Calculated with LDA in GPAW, the density of states near the Fermi level and formation energy of 10 crystals of four elements are collected in the table below. The column of mean atomic mass needs no calculation, since it follows from the formula.

```
crystal,structure,mean atomic mass (u),DOS within 0.2 eV of the Fermi level (states/eV per atom),formation energy (eV/atom)
SrCaNb2O6,P4/mmm,41,0.24,-3.2043
VCo2MoP4,P-6m2,49,0.44,-0.7916
ZnCdPF,P-6m2,57,0.10,-0.9150
ZrTiSiGe,Pmm2,60,0.40,-0.6235
SrCuPbO3,Imm2,68,0.12,-1.7139
TiAlCuW,F-43m,81,0.85,0.0855
Nb3AlRhMo3,Pmm2,87,1.17,-0.1870
Ni4CuAuSn2,R-3m,92,0.48,-0.1634
Hf4CdSnC2,P-6m2,121,0.36,-0.7499
InAuPdSn,P3m1,134,0.48,-0.3989
```

Crystals with a higher formation energy mostly have a higher density of states near the Fermi level as well. An exception is ZnCdPF against SrCaNb2O6: ZnCdPF has the higher formation energy of the two (−0.9150 eV/atom against −3.2043 eV/atom), yet its density of states near the Fermi level of 0.10 states/eV per atom is lower than that of SrCaNb2O6 (0.24 states/eV per atom). The density of states near the Fermi level ranges from 0.10 states/eV per atom for ZnCdPF to 1.17 states/eV per atom for Nb3AlRhMo3.

Whether every one of these crystals can actually be made is not something these calculations can show. Some of them exist only on paper.